Calculations with r2SCAN, performed in the unnamed code, provide the mean nearest-neighbour distances of the 13 crystals of space group P6/mmm shown below. Values of the mean atomic mass come from the chemical formula alone and are not outputs of the calculations.

```
crystal   mean atomic mass (u)  mean nearest-neighbour distance (Å)
LaCu5                       76                                 2.59
LaRu2                      114                                 2.70
LaIr5                      183                                 2.72
KIn9Co2                     99                                 2.78
TiCo6Ge6                    64                                 2.42
ZrNb3B8                     38                                 2.01
LuCo3B2                     62                                 2.19
NbP2                        52                                 2.53
LaIr3Si2                   129                                 2.58
GdCu5                       79                                 2.55
HfAl2                       77                                 2.70
ZrCo6Ge6                    68                                 2.43
RhPb                       155                                 2.78
```

Crystals with a higher mean atomic mass generally have a larger mean nearest-neighbour distance as well. The tendency does not hold for LaIr3Si2 and HfAl2: LaIr3Si2 has the higher mean atomic mass of the two, 129 u against 77 u, but its mean nearest-neighbour distance, 2.58 Å, is smaller than that of HfAl2, 2.70 Å. Similarly, TiCo6Ge6 has a higher mean atomic mass than NbP2 (64 u and 52 u, respectively), whereas its mean nearest-neighbour distance is smaller, at 2.42 Å against 2.53 Å for NbP2.